I ran 14 sheets that contain tellurium through VASP at the r2SCAN+rVV10 level. The table gives their electron affinity, band gap and ionisation energy. The structures were relaxed first, with rev-vdW-DF2. These calculations used them as they were.

| crystal | form | electron affinity (eV) | band gap (eV) | ionisation energy (eV) |
|---|---|---|---|---|
| GeSnBi4Te8 | 2 layers | 4.303 | 0.753 | 5.056 |
| WTe2 | 2 layers | 3.664 | 1.138 | 4.802 |
| WMoTe4 | single layer | 3.734 | 1.205 | 4.939 |
| Sb4Te5Se | single layer | 4.293 | 0.798 | 5.092 |
| Sn2BiSb3Te8 | single layer | 4.214 | 0.819 | 5.034 |
| CrSiTe3 | 2 layers | 4.540 | 0.687 | 5.227 |
| PbBi2Te4 | 2 layers | 4.391 | 0.802 | 5.193 |
| WTeSe | 2 layers | 3.766 | 1.181 | 4.948 |
| FePTe3 | single layer | 4.764 | 0.364 | 5.128 |
| PbSb2Te4 | single layer | 4.255 | 1.006 | 5.261 |
| Sn2TeSe | 2 layers | 3.542 | 0.827 | 4.369 |
| Mo2Te3Se | 2 layers | 3.800 | 0.951 | 4.750 |
| SnBiSbTe4 | 2 layers | 4.313 | 0.564 | 4.877 |
| MoTe2 | 2 layers | 3.931 | 1.075 | 5.006 |

PbSb2Te4 has the highest ionisation energy, at 5.261 eV. Sn2TeSe has the lowest, at 4.369 eV. Ionisation energy and electron affinity tend to go together. Where the ionisation energy is higher, the electron affinity is usually larger too. It doesn't hold for every pair. Sn2BiSb3Te8 has an ionisation energy of 5.034 eV and SnBiSbTe4 one of 4.877 eV. Still, the electron affinity of Sn2BiSb3Te8 (4.214 eV) is smaller than that of SnBiSbTe4 (4.313 eV). Of these crystals, 4 contain selenium. Their mean ionisation energy is 4.790 eV, against 5.052 eV for the rest.